Table of effective electron mass and volume per atom for crystals that contain oxygen

Here you find 19 crystals that contain oxygen. For each of them, the effective electron mass and volume per atom were calculated with PBE in VASP, and the table shows the results.

| crystal | structure | electron mass (mₑ) | volume per atom (Å³) |
|---|---|---|---|
| Zr2SiGeO8 | I-4 | 1.6 | 10.4 |
| CrBiO3 | R32 | 1.3 | 13.2 |
| TiCu2WO6 | R3 | 1.0 | 10.8 |
| Si3SnO8 | P-4 | 0.8 | 16.8 |
| CaSO4 | F-43m | 0.7 | 25.8 |
| BeSO4 | I-4 | 0.6 | 12.3 |
| La2YAlO6 | Pm | 0.5 | 17.2 |
| Li7AgO4 | P-43m | 0.5 | 9.6 |
| Al2GaInCu4O8 | P2/m | 0.5 | 11.5 |
| SrZrO3 | cubic perovskite | 0.5 | 14.6 |
| ZnSn2PbO4 | I4mm | 0.5 | 18.2 |
| TiSnPb2O6 | I4/m | 0.4 | 13.1 |
| MgAl2O4 | R3m | 0.4 | 9.7 |
| Al2O3 | R3m | 0.4 | 9.3 |
| Cs3K3Br2O2 | Fmmm | 0.3 | 35.2 |
| CaZn3O4 | P-43m | 0.2 | 13.6 |
| MgZn2O3 | Imm2 | 0.2 | 12.3 |
| MgSnO3 | R3m | 0.2 | 13.9 |
| RbLaSn2O6 | P4/mmm | 0.2 | 14.1 |

The volume per atom does not follow the effective electron mass in any clear way here. The largest volume per atom in the table belongs to Cs3K3Br2O2 and the smallest volume per atom to Al2O3.

Measured volumes are usually slightly smaller than those from PBE, and measured densities are correspondingly slightly higher. Calculations of this kind do not tell us whether all of these crystals can be made. Some of them exist only on paper.